## Computed distance to the site's neighbours and change in volume per atom for a set of point defects in crystals that contain selenium

The 9 point defects in crystals that contain selenium considered here were each calculated with PBEsol, using VASP 6.6.1, and their distance to the site's neighbours and change in volume per atom are collected in the table.

| crystal | crystal structure | defect | mean distance to neighbours (Å) | change in volume (%) |
|---|---|---|---|---|
| ZnCuSe2 | R3m | 7.14% P | 2.258 | −1.02 |
| PtTeSe | P2_1/m | 12.5% P | 2.418 | −1.95 |
| FeSe2 | Pnnm | Sb-doped, cell of 24 atoms | 2.500 | 1.69 |
| MgZn3SeS3 | R3m | In-doped, cell of 32 atoms | 2.579 | 2.85 |
| MgZnCd2Se4 | R3m | 25% As | 2.652 | −0.66 |
| MgSc2Se4 | I4_1/amd | Cl-doped, cell of 28 atoms | 2.733 | −0.58 |
| MgCd4Te4Se | Cm | 12.5% Sb | 2.761 | −0.35 |
| Zn3CdTeSe3 | Cm | 8.33% Sb | 2.836 | 1.40 |
| MgPbTeSe | R3m | 14.3% Au | 2.847 | −0.87 |

Among the crystals in the table, MgPbTeSe with 14.3% Au has the largest distance to the site's neighbours, at 2.847 Å, and ZnCuSe2 with 7.14% P has the smallest distance to the site's neighbours, at 2.258 Å. No clear relation between distance to the site's neighbours and change in volume per atom is apparent in this table. Although Zn3CdTeSe3 with 8.33% Sb and MgPbTeSe with 14.3% Au are close in distance to the site's neighbours, at 2.836 Å and 2.847 Å, their change in volume per atom differs markedly, being 1.40 % and −0.87 % respectively. Crystals that contain magnesium, 5 in number, show a mean distance to the site's neighbours of 2.714 Å, while the others show 2.503 Å.